The table lists formation energy, lattice parameter b, lattice parameter c and minimum optical phonon frequency for 11 crystals of space group P2_1 that contain ruthenium, calculated with PET-OMat-S in UPET 0.3.1.

| crystal | formation energy (eV/atom) | b (Å) | c (Å) | min. optical phonon at Γ (cm⁻¹) |
|---|---|---|---|---|
| PdRuSi2 | -0.5567 | 4.746 | 4.756 | 92.92 |
| Al2CoRu | -0.4250 | 4.743 | 4.715 | 100.94 |
| CoRuSiGe | -0.3767 | 4.717 | 4.699 | 129.05 |
| NiRuSi2 | -0.5883 | 4.635 | 4.602 | 133.43 |
| Ru2Sb2TeS | -0.3324 | 6.404 | 6.535 | 86.33 |
| NiRuGe2 | -0.2532 | 4.796 | 4.803 | 104.07 |
| IrRuSiGe | -0.3944 | 4.904 | 4.909 | 92.42 |
| Ru2SiGe | -0.4181 | 4.812 | 4.830 | 122.16 |
| CoRuSi2 | -0.5886 | 4.592 | 4.602 | 139.84 |
| RuMoGe2 | -0.1627 | 4.881 | 5.004 | 90.22 |
| GaRu2Bi | 0.2115 | 5.193 | 5.121 | 60.91 |

Crystals with a higher formation energy tend to have a larger lattice parameter c as well. The tendency does not hold for CoRuSiGe compared with PdRuSi2. With formation energy values of -0.3767 eV/atom and -0.5567 eV/atom, their lattice parameters c are 4.699 Å and 4.756 Å, so the lattice parameter c of CoRuSiGe is smaller. The mean formation energy is -0.4871 eV/atom among the 6 crystals that contain silicon and -0.1924 eV/atom among the rest.

These calculations do not show whether all of these crystals can be made. Some of them exist only on paper.